### Surface energy and density of states near the Fermi level of films with (100) faces that contain nitrogen

This table contains calculated values of surface energy and density of states near the Fermi level for 18 films with (100) faces that contain nitrogen. The calculations used PBEsol and were carried out in VASP.

<table>
<tr><th>crystal</th><th>crystal structure</th><th>film</th><th>surface energy (J/m²)</th><th>DOS within 0.2 eV of the Fermi level (states/eV per atom)</th></tr>
<tr><td>Cs2NF(100)</td><td>Imm2</td><td>5.6 Å</td><td>−1.1</td><td>1.26</td></tr>
<tr><td>Ti2N(100)</td><td>rutile</td><td>9.8 Å</td><td>3.1</td><td>1.05</td></tr>
<tr><td>ZrHfN(100)</td><td>Pmn2_1</td><td>6.5 Å</td><td>2.5</td><td>0.91</td></tr>
<tr><td>Zr2N(100)</td><td>rutile</td><td>13.4 Å</td><td>2.6</td><td>0.81</td></tr>
<tr><td>HfTiN(100)</td><td>Cmmm</td><td>6.9 Å</td><td>2.3</td><td>0.71</td></tr>
<tr><td>Hf4CN(100)</td><td>Cmmm</td><td>11.3 Å</td><td>2.6</td><td>0.65</td></tr>
<tr><td>WMoN2(100)</td><td>Pmm2</td><td>7.1 Å</td><td>2.2</td><td>0.63</td></tr>
<tr><td>Hf4N3(100)</td><td>I4/mmm</td><td>9.0 Å</td><td>1.8</td><td>0.60</td></tr>
<tr><td>HfTi5N6(100)</td><td>C2/m</td><td>4.5 Å</td><td>3.1</td><td>0.52</td></tr>
<tr><td>Ta3NbN4(100)</td><td>Imm2</td><td>7.3 Å</td><td>3.4</td><td>0.52</td></tr>
<tr><td>Nb2RuWN3(100)</td><td>Imm2</td><td>10.5 Å</td><td>1.6</td><td>0.49</td></tr>
<tr><td>Nb3CN2(100)</td><td>C2/m</td><td>9.4 Å</td><td>3.0</td><td>0.48</td></tr>
<tr><td>Cu2NCl(100)</td><td>C2</td><td>7.1 Å</td><td>0.7</td><td>0.44</td></tr>
<tr><td>ZrTi4N5(100)</td><td>C2/m</td><td>8.8 Å</td><td>2.9</td><td>0.43</td></tr>
<tr><td>VWN2(100)</td><td>Imm2</td><td>8.4 Å</td><td>2.9</td><td>0.42</td></tr>
<tr><td>TaWN2(100)</td><td>Pmn2_1</td><td>9.2 Å</td><td>1.6</td><td>0.40</td></tr>
<tr><td>Zr3Hf2N5(100)</td><td>C2/m</td><td>4.6 Å</td><td>2.9</td><td>0.33</td></tr>
<tr><td>ZrHf5N6(100)</td><td>C2/m</td><td>20.3 Å</td><td>1.7</td><td>0.31</td></tr>
</table>

Sorting the entries by density of states near the Fermi level does not produce any recognizable order in surface energy.